**Computed band gap, electron affinity and ionisation energy: films that contain oxygen**

Below are band gap, electron affinity and ionisation energy of 13 films that contain oxygen, all computed with HSE03 using the unnamed code. All crystal structures had been relaxed with PBE before these calculations.

```
crystal	crystal structure	film	band gap (eV)	electron affinity (eV)	ionisation energy (eV)
CO2(101)	P4_12_12	9.9 Å	6.4	4.2	10.6
TiWO5(100)	Pmn2_1	3.8 Å	4.0	3.9	7.9
ScTaO4(010)	C2/c	16.2 Å	4.9	2.6	7.5
NaNbO3(10-11)	R-3	17.9 Å	5.1	2.4	7.5
TiNiO3(10-11)	R-3	8.4 Å	3.3	3.7	7.0
SrTiO3(100)	I4/mcm	8.3 Å	3.6	3.3	6.9
Sr2ZrSnO6(100)	P4/mbm	8.7 Å	3.5	3.3	6.8
ZnAlInO4(11-20)	R3m	4.9 Å	2.4	4.0	6.5
V2Tl4O7(10-10)	P-3m1	15.8 Å	3.4	2.8	6.1
MgZn3O4(11-20)	R-3m	6.1 Å	1.7	4.0	5.8
CaZn2CdO4(110)	–	9 Å, Ca at the surface	1.4	3.1	4.5
Ba2MnO3(001)	C2/c	19.0 Å	1.7	1.3	3.0
SrZn2CdO4(110)	–	9 Å, Sr at the surface	0.9	2.0	2.9
```

- The largest band gap belongs to CO2(101) (6.4 eV), the smallest to SrZn2CdO4(110) (0.9 eV).
- Where the band gap is larger, the ionisation energy is usually higher too.
- This does not hold for Sr2ZrSnO6(100) and TiNiO3(10-11). Although Sr2ZrSnO6(100) has the larger band gap (3.5 eV against 3.3 eV), its ionisation energy of 6.8 eV is lower than the 7.0 eV of TiNiO3(10-11).